**Gap between filled and empty levels and maximum atomic spin moment of point defects in crystals that contain nitrogen**

VASP calculations with HSE06 provided the gap between filled and empty levels and maximum atomic spin moment of the 11 point defects in crystals that contain nitrogen in the table. Structural relaxation preceded these calculations and was performed with LDA.

```
crystal	crystal structure	defect	gap between filled and empty levels (eV)	max. spin moment of an atom (μB)
Al5InN6	P3m1	5.56% C	0.0	0.30
GaIn2N3	C2/m	Ga vacancy, +2.25% biaxial strain in the (10-10) plane, cell of 23 atoms	0.0	0.39
Si3Ge3N8	P-6	N vacancy (next to 3 Ge), cell of 27 atoms	0.5	0.14
Si2GeN4	Pm	N vacancy (site 1 of 8), cell of 27 atoms	0.6	0.19
MgSnN2	R3m	Mg-on-Sn antisite, cell of 64 atoms	0.6	0.69
Si5GeN8	I-4	Bi-doped, cell of 28 atoms	0.8	0.15
GaAl3N4	P3m1	Al vacancy (site 2 of 3), cell of 31 atoms	1.0	0.55
Sc2AlInN4	P2/m	Mn-doped, −0.5% biaxial strain in the (001) plane, cell of 32 atoms	1.5	2.04
AlBN2	–	Si-doped, sheet, cell of 32 atoms	1.7	0.10
BN	–	Ge-doped, sheet, cell of 32 atoms	2.2	0.33
Si9Ge3N16	P1	C-doped, cell of 28 atoms	2.3	0.38
```

The 3 crystals in the table that contain indium differ in mean gap between filled and empty levels from the others: 0.5 eV compared with 1.2 eV. The maximum atomic spin moment does not vary in any consistent way with the gap between filled and empty levels among these crystals.